## Calculated lattice parameter a and density of crystals of space group P4/mmm that contain oxygen

Below are the lattice parameter a and density of 6 crystals of space group P4/mmm that contain oxygen. They were calculated with optB88-vdW+U. The program was VASP.

| crystal | a (Å) | density (g/cm³) |
|---|---|---|
| KSrTi2O6 | 5.596 | 4.27 |
| KSrZr2O6 | 5.913 | 4.61 |
| Ba2HfPbO6 | 6.018 | 8.11 |
| Ba2SnPbO6 | 6.025 | 7.46 |
| Sr2TiSnO6 | 4.029 | 5.58 |
| KSrHf2O6 | 5.857 | 6.79 |

The lattice parameter a ranges from 4.029 Å for Sr2TiSnO6 to 6.025 Å for Ba2SnPbO6. In most cases, the crystal with the higher density also has the larger lattice parameter a. Compare Ba2HfPbO6 with Ba2SnPbO6. The density is higher for Ba2HfPbO6 (8.11 g/cm³ against 7.46 g/cm³). The lattice parameter a is smaller for Ba2HfPbO6 (6.018 Å against 6.025 Å). This runs against the tendency. Going down the group in KSrTi2O6 5.596 Å, KSrZr2O6 5.913 Å, KSrHf2O6 5.857 Å, the lattice parameter a neither rises nor falls all the way.